Density, band gap, volume per atom and effective hole mass results for crystals of space group I-42m

For 10 crystals of space group I-42m, the density, band gap, volume per atom and effective hole mass were calculated at the PBEsol level in VASP 6.6.1. The results are tabulated below.

```
crystal,density (g/cm³),band gap (eV),volume per atom (Å³),hole mass (mₑ)
SrHfAl2O6,6.870,3.21,10.06,0.964
Mg2InAgSe4,4.565,1.09,26.70,0.325
ZnIn2Se4,5.440,0.80,26.64,0.214
ScGaCu2S4,3.989,1.06,19.25,1.124
SrSc2ZrO6,4.926,2.83,12.30,1.077
Rb2GaInSe4,4.872,1.91,28.61,0.570
Hf3TiS8,5.962,0.62,19.49,0.476
Hf3TiO8,9.237,3.37,10.66,1.537
CaLi2PbO4,5.505,1.58,12.26,3.295
ZnIn2Te4,5.794,0.61,32.97,0.158
```

A larger volume per atom mostly went together with a smaller effective hole mass. The trend did not hold for ScGaCu2S4 compared with SrHfAl2O6. Although ScGaCu2S4 had the larger volume per atom (19.25 Å³ versus 10.06 Å³), its effective hole mass (1.124 mₑ) was larger than that of SrHfAl2O6 (0.964 mₑ). Averaged over the 4 crystals that contain indium, the volume per atom was 28.73 Å³. For the rest it was 14.00 Å³.

Band gaps from PBEsol tended to fall short of measured gaps.